**Calculated formation energy, elastic constant C33 and elastic constant C12 of crystals that contain silicon**

All values in the table are calculated. They cover the formation energy, elastic constant C33 and elastic constant C12 of 13 crystals that contain silicon and come from MACE-MPA-0+D3(BJ) runs in MACE 0.3.16.

\begin{tabular}{lrrrr}
\hline
crystal & structure & formation energy (eV/atom) & C33 (GPa) & C12 (GPa) \\
\hline
SiSn3Se8 & P-3m1 & -0.37 & 27.48 & 34 \\
Cu2HgSiTe4 & I-42m & -0.05 & 68.34 & 46 \\
Sr3Si6N2O12 & P-3 & -2.89 & 104.84 & 64 \\
SnSiO4 & P-3m1 & -2.00 & 213.03 & 65 \\
Ba2SiGeN4 & I-4 & -0.93 & 114.44 & 68 \\
BaSiN2 & P3m1 & -0.35 & 207.81 & 73 \\
Be2SiGeP4 & I-4 & -0.33 & 141.92 & 77 \\
ZrHfTiSiO8 & I-4m2 & -3.37 & 425.83 & 83 \\
ZnSiN2 & R3m & -0.64 & 400.97 & 114 \\
Cd2SiGeN4 & I-4 & -0.41 & 167.57 & 137 \\
Hf5SiN8 & R-3m & -1.56 & 344.08 & 180 \\
Si4BiSb3O14 & R-3m & -2.09 & 348.71 & 184 \\
NbAlSi2O8 & I-4m2 & -2.83 & 415.81 & 244 \\
\hline
\end{tabular}

Crystals with a higher elastic constant C33 tend to have a higher elastic constant C12 as well. One exception is SnSiO4, whose elastic constant C33 of 213.03 GPa is higher than the 141.92 GPa of Be2SiGeP4, whilst its elastic constant C12, 65 GPa, is lower than 77 GPa. Likewise, ZrHfTiSiO8 has a higher elastic constant C33 than Hf5SiN8 (425.83 GPa and 344.08 GPa respectively), although the elastic constant C12 of ZrHfTiSiO8, 83 GPa, is lower than that of Hf5SiN8, 180 GPa. The elastic constant C33 ranges from 27.48 GPa for SiSn3Se8 to 425.83 GPa for ZrHfTiSiO8.